**Poisson's ratio and density of crystals that contain rhodium, as calculated**

What you see in the table are the Poisson's ratio and density of 7 crystals that contain rhodium, calculated with PET-OMAD-S using UPET 0.3.1.

\begin{tabular}{lrrr}
\hline
crystal & structure & Poisson's ratio & density (g/cm³) \\
\hline
Al3PtRhIr & P4mm & 0.3335 & 11.603 \\
RhRu & P4/mmm & 0.2261 & 12.636 \\
HfRh3 & Cu3Au type & 0.2898 & 13.744 \\
GaRh & P2\_13 & 0.3570 & 10.387 \\
NbRhPb & half-Heusler & 0.3590 & 11.161 \\
Al3PtRh2 & Cmmm & 0.3021 & 9.871 \\
Al2Cu5Rh & R-3m & 0.4010 & 8.043 \\
\hline
\end{tabular}

Roughly speaking, the crystals with the higher Poisson's ratio are the ones with the lower density, though there are exceptions. NbRhPb and Al3PtRh2 go against the trend. NbRhPb has the higher Poisson's ratio of the two (0.3590 versus 0.3021), but its density of 11.161 g/cm³ is higher than the 9.871 g/cm³ we get for Al3PtRh2. Group the crystals into those that contain aluminium, 3 of them, and the others. The mean density is 9.839 g/cm³ for the first group and 11.982 g/cm³ for the second. If you scan the density column, the top value belongs to HfRh3 with 13.744 g/cm³ and the bottom value to Al2Cu5Rh with 8.043 g/cm³.